## Calculated mean nearest-neighbour distance, lattice thermal conductivity at 300 K and formation energy of crystals that contain phosphorus

Consider the following 14 crystals that contain phosphorus. Their mean nearest-neighbour distance, lattice thermal conductivity at 300 K and formation energy were calculated using VASP at the r2SCAN level, and the results are given in the table. The mean atomic mass listed here is fixed by the formula and is not part of the computed data.

| crystal | structure | mean atomic mass (u) | mean nearest-neighbour distance (Å) | lattice thermal conductivity at 300 K (W/(m K)) | formation energy (eV/atom) |
|---|---|---|---|---|---|
| P3N5 | Imm2 | 20.37 | 1.658 | 89 | -0.41 |
| Li6PIO5 | F-43m | 21.50 | 1.871 | 5 | -2.32 |
| GaSiP | R3m | 42.93 | 2.325 | 58 | -0.32 |
| AlSiP | R3m | 28.68 | 2.335 | 87 | -0.44 |
| In3P2N | I-4m2 | 70.07 | 2.388 | 28 | -0.16 |
| Al3InP4 | I-42m | 39.96 | 2.389 | 30 | -0.65 |
| Ga2AsP | P-4m2 | 61.34 | 2.393 | 44 | -0.48 |
| InSiP | R3m | 57.96 | 2.422 | 38 | -0.18 |
| GaIn2As2P | I-4m2 | 80.03 | 2.520 | 25 | -0.39 |
| NaZnP | P4/nmm | 39.78 | 2.639 | 3 | -0.53 |
| In3BiP2 | I-4m2 | 102.56 | 2.640 | 6 | -0.20 |
| NaMgP | P4/nmm | 26.09 | 2.690 | 3 | -0.77 |
| RbCdP | P4/nmm | 76.28 | 2.980 | 3 | -0.45 |
| K2Mg2SbP | P4mm | 46.59 | 2.994 | 3 | -0.74 |

Where only one element changes, moving down its group, the lattice thermal conductivity at 300 K decreases each time: AlSiP 87 W/(m K), GaSiP 58 W/(m K), InSiP 38 W/(m K). The lattice thermal conductivity at 300 K and the mean nearest-neighbour distance broadly move in opposite directions: the crystals with a higher lattice thermal conductivity at 300 K are, for the most part, those with a smaller mean nearest-neighbour distance. Compare Ga2AsP with Li6PIO5: Ga2AsP has the higher lattice thermal conductivity at 300 K, 44 W/(m K) as against 5 W/(m K), and yet its mean nearest-neighbour distance (2.393 Å) is larger than that of Li6PIO5 (1.871 Å).